### Calculated net spin moments per atom for crystals of 5 elements

For 10 crystals of 5 elements, we calculated the net spin moments per atom with PBEsol, using GPAW, and collect the results here. No calculation is needed for the mean atomic mass, which the formula fixes.

```
crystal          structure  net moment per atom (μB)  mean atomic mass (u)
MnFeCo6Ni6Pt2        I-42m                       1.2                  75.4
Cr3Ag2TeSe4S2           P3                       0.2                  73.3
Co2Pt3Ru2Si2Ge2       P3m1                       0.2                 100.6
Cr3Ag2TeSeS5            P3                       0.2                  61.5
MnFeCo2Ni2Pd2         Pmmm                       1.4                  69.9
Ca6Ti2CoNiO12          R32                       0.2                  29.4
BaMnWSnO6            F-43m                       0.4                  59.1
Al6Co2Pt2RhRu         I4mm                       0.1                  72.8
MnFeRuBiO6              R3                       0.8                  51.7
HfTiFeNiO6              R3                       0.6                  43.7
```

Comparing mean atomic mass with net spin moment per atom across the table reveals no clear pattern. Mean net spin moment per atom: 1.0 μB for the 4 crystals that contain iron, 0.2 μB for the others. The largest net spin moment per atom in the table belongs to MnFeCo2Ni2Pd2 (1.4 μB), the smallest to Al6Co2Pt2RhRu (0.1 μB).